The following table reports the distance to the site's neighbours, maximum atomic spin moment and change in volume per atom of 12 point defects in crystals that contain oxygen. All values were computed at the r2SCAN level with VASP.

```
crystal    crystal structure                      defect  mean distance to neighbours (Å)  max. spin moment of an atom (μB)  change in volume (%)
SiGeO4                    Cm                       25% B                            1.463                              0.41                -6.696
CrReO4                 P-43m                     12.5% N                            1.832                              3.82                -1.920
MgMn2O4               I4_1/a                     6.25% N                            1.927                              3.77                -0.667
SiO2                  P6_322  Sb-doped, cell of 36 atoms                            1.972                              0.26                 2.547
LaTaO4                P2_1/c  Mo-doped, cell of 24 atoms                            1.984                              0.79                -0.382
LuScTa2O8                 P2  Mo-doped, cell of 24 atoms                            1.991                              0.83                -0.538
Mg2SiO4               Cmc2_1   B-doped, cell of 42 atoms                            2.044                              0.54                 2.022
Ba6Ni5O15                R32  Ag-doped, cell of 26 atoms                            2.171                              1.81                 3.797
BiFeO3                   R3c   P-doped, cell of 30 atoms                            2.259                              3.97                 4.969
BiSeO                 I4/mmm  As-doped, cell of 30 atoms                            2.321                              0.18                 0.173
ZrO2                P4_2/nmc                     6.25% P                            2.391                              0.29                 8.545
SrO                rock salt  As-doped, cell of 32 atoms                            2.841                              0.33                 5.292
```

Of all entries, ZrO2 with 6.25% P shows the largest change in volume per atom, 8.545 %, and SiGeO4 with 25% B the smallest, -6.696 %. The change in volume per atom tends to be larger where the distance to the site's neighbours is larger, although the trend is not strict. Not all crystals follow this pattern. The distance to the site's neighbours is larger for Mo-doped LuScTa2O8 (1.991 Å) than for Sb-doped SiO2 (1.972 Å), whereas the change in volume per atom of Mo-doped LuScTa2O8 (-0.538 %) is smaller than that of Sb-doped SiO2 (2.547 %).